Change in volume per atom, distance to the site's neighbours and substitution energy of copper-doped crystals

The calculations used MACE-MPA-0 in MACE and cover 10 copper-doped crystals. For each, the table gives the change in volume per atom, distance to the site's neighbours and substitution energy.

| crystal | crystal structure | defect | change in volume (%) | mean distance to neighbours (Å) | substitution energy (eV) |
|---|---|---|---|---|---|
| ZnS | P6_3mc | Cu-doped, +1.6% biaxial strain in the (0001) plane, cell of 32 atoms | 0.0 | 2.321 | 1.469 |
| AuPt3 | Cu3Au type | Cu-doped, cell of 32 atoms | -1.1 | 2.777 | -0.597 |
| MnGaCo2 | Heusler | Cu-doped, cell of 32 atoms | 0.0 | 2.492 | 0.868 |
| Mn3Ni3AsP2 | P-6 | Cu-doped, cell of 27 atoms | 0.9 | 2.339 | 1.039 |
| La2GaIn | P4/mmm | Cu-doped, cell of 32 atoms | -0.6 | 3.238 | 0.923 |
| ScNi2 | cubic Laves | Cu-doped, cell of 24 atoms | 0.5 | 2.447 | 0.362 |
| Ni4Pt4Si5Ge3 | Pm | Cu-doped, cell of 32 atoms | 0.5 | 2.611 | 1.141 |
| Al2NiRu | P4/mmm | Cu-doped, cell of 32 atoms | -0.5 | 2.735 | 0.987 |
| Al4Ag3 | I4/mmm | Cu-doped, cell of 35 atoms | -1.0 | 2.886 | 0.329 |
| AlAs | zinc blende | Cu-doped, cell of 32 atoms | 0.5 | 2.388 | 1.852 |

The distance to the site's neighbours is largest for Cu-doped La2GaIn and smallest for Cu-doped ZnS. In most cases, the crystals with the larger distance to the site's neighbours have the smaller change in volume per atom. Cu-doped ScNi2 and Cu-doped ZnS run against this tendency. Cu-doped ScNi2 has the larger distance to the site's neighbours of the two (2.447 Å against 2.321 Å), yet its change in volume per atom is larger (0.5 % against 0.0 %). Cu-doped ZnS and Cu-doped Mn3Ni3AsP2 have nearly the same distance to the site's neighbours, 2.321 Å and 2.339 Å, but their change in volume per atom differs clearly, 0.0 % against 0.9 %.

All defects are neutral. Their energies refer to atoms exchanged with the pure elements.